Calculated maximum zone-centre phonon frequency without LO shift and formation energy for crystals of three elements

The 15 crystals of three elements in the following table were each treated with MACE-MPA-0 in MACE 0.3.16, and the table shows the calculated maximum zone-centre phonon frequency without LO shift and formation energy.

\begin{tabular}{lrr}
\hline
crystal & max. phonon at Γ, no LO shift (cm⁻¹) & formation energy (eV/atom) \\
\hline
Mg3Hf2O7 (Cmc2\_1) & 724.20 & -3.19 \\
SnSiO4 (P6\_3mc) & 1083.98 & -2.13 \\
Hf5TiN6 (C2/m) & 490.89 & -1.81 \\
Sc5InN6 (P-3m1) & 616.21 & -1.58 \\
V4CN3 (Cmmm) & 579.31 & -0.91 \\
ZnPbCl6 (R-3) & 251.06 & -0.85 \\
MgPd4O8 (R-3m) & 514.09 & -0.79 \\
BaBe2Sb2 (I4/mmm) & 438.83 & -0.32 \\
EuSnN2 (P3m1) & 521.00 & -0.28 \\
Nb6InSn (Pm-3) & 119.51 & -0.10 \\
In5As4N (R3m) & 507.53 & -0.06 \\
In5Au2Sb7 (R3m) & 175.37 & -0.05 \\
CdNi3C (Pm-3m) & 437.60 & 0.03 \\
FeNi2Ir (Heusler) & 190.69 & 0.12 \\
GeSn4C3 (Amm2) & 502.31 & 0.71 \\
\hline
\end{tabular}

The highest formation energy here is that of GeSn4C3, 0.71 eV/atom, and the lowest is found for Mg3Hf2O7, −3.19 eV/atom. If the crystals are compared in pairs, the one with the higher formation energy usually has the lower maximum zone-centre phonon frequency without LO shift.

Compare In5As4N with ZnPbCl6: In5As4N has the higher formation energy (−0.06 eV/atom against −0.85 eV/atom) but the higher maximum zone-centre phonon frequency without LO shift (507.53 cm⁻¹ against 251.06 cm⁻¹). Averaged over the 3 crystals that contain oxygen, the formation energy is −2.04 eV/atom. The remaining crystals average −0.43 eV/atom.